### Maximum atomic spin moment and outward shift of the neighbours for a set of point defects in crystals that contain nickel

This table lists 8 point defects in crystals that contain nickel with their maximum atomic spin moment and outward shift of the neighbours. All values were calculated with rev-vdW-DF2 in VASP.

| crystal | crystal structure | defect | max. spin moment of an atom (μB) | mean outward shift of neighbours (Å) |
|---|---|---|---|---|
| NiPO3 | C2/m | O vacancy (site 2 of 2), cell of 29 atoms | 1.547 | 0.14 |
| NiPS3 | C2/m | S-on-Ni antisite, cell of 30 atoms | 1.068 | 0.21 |
| NiIBr | R3m | I-on-Br antisite, cell of 24 atoms | 1.231 | 0.04 |
| NiSnCl2O2 | Pmm2 | Cl vacancy (next to 2 Ni), cell of 23 atoms | 1.487 | 0.00 |
| MnNiP2S6 | C2 | S vacancy (site 2 of 3), cell of 29 atoms | 4.054 | -0.20 |
| NiI2 | R-3m | I vacancy, cell of 23 atoms | 1.161 | 0.21 |
| Ni2SbPS6 | P31m | Sb-on-Ni antisite, cell of 30 atoms | 0.480 | 0.35 |
| NiH2O2 | P-3m1 | Ni vacancy, +0.75% biaxial strain in the (0001) plane, cell of 44 atoms | 1.535 | 0.16 |

Crystals with a larger outward shift of the neighbours mostly have a smaller maximum atomic spin moment, though not every pair follows this. Against this tendency, the O vacancy in NiPO3 has a larger outward shift of the neighbours than the Cl vacancy in NiSnCl2O2 (0.14 Å against 0.00 Å) but a larger maximum atomic spin moment (1.547 μB against 1.487 μB).